Table of effective hole mass and effective electron mass for sheets that contain sulfur

We calculate the effective hole mass and effective electron mass of 7 sheets that contain sulfur with LAK, using VASP, and collect the results in the table below. We take the structures from an earlier relaxation with PBE.

| crystal | hole mass (mₑ) | electron mass (mₑ) |
|---|---|---|
| ZrHf2TiS8 | 0.272 | 0.638 |
| WSeS | 0.422 | 0.322 |
| Sn3Se5S | 0.436 | 0.353 |
| Bi3Sb3Se8S | 1.120 | 0.155 |
| BiSbS3 | 1.171 | 0.194 |
| Bi3Sb3Se5S4 | 1.186 | 0.168 |
| BiSbSeS2 | 1.373 | 0.177 |

The table places BiSbSeS2 at one end of the effective hole mass range, with 1.373 mₑ, and ZrHf2TiS8 at the other, with 0.272 mₑ. The table shows a tendency for effective electron mass to fall where effective hole mass rises.

One departure is seen for BiSbSeS2, whose effective hole mass of 1.373 mₑ is larger than the 1.120 mₑ of Bi3Sb3Se8S, while its effective electron mass of 0.177 mₑ is larger than the 0.155 mₑ of Bi3Sb3Se8S. Averaging the effective hole mass gives 1.212 mₑ over the 4 crystals that contain antimony and 0.377 mₑ over the others.